For 14 crystals that contain oxygen, the longitudinal speed of sound and Poisson's ratio were computed with PBEsol using VASP 6.6.1, and the results are collected in the following table.

```
crystal	structure	longitudinal speed of sound (km/s)	Poisson's ratio
SO3	R-3c	10.4	0.087
TiRuO4	I4_1md	8.2	0.330
Ba2ZrPdO6	Fm-3m	6.5	0.259
ZnCdSi2O6	R3	6.3	0.307
SnO2	Pbca	6.3	0.311
Ce2SnO6	P-3m1	6.3	0.338
Lu2VAsO8	I-4m2	5.8	0.322
MgCd3O4	Pm-3m	5.6	0.326
BaHf2SnO6	Pmm2	5.5	0.292
Al3BiO6	C2	5.0	0.294
ThSeO	P4/nmm	4.8	0.282
SrCaW2O8	I-4	4.3	0.319
Sr4Sb2O	I4/mmm	4.2	0.232
Ba2Cu2O3	C2/m	3.8	0.344
```

The Poisson's ratios and longitudinal speeds of sound in the table show no consistent connection. Of the crystals listed, SO3 has the highest longitudinal speed of sound, 10.4 km/s, and Ba2Cu2O3 has the lowest longitudinal speed of sound, 3.8 km/s. It cannot be concluded from these calculations that all of the crystals can be prepared, and some of them exist only on paper.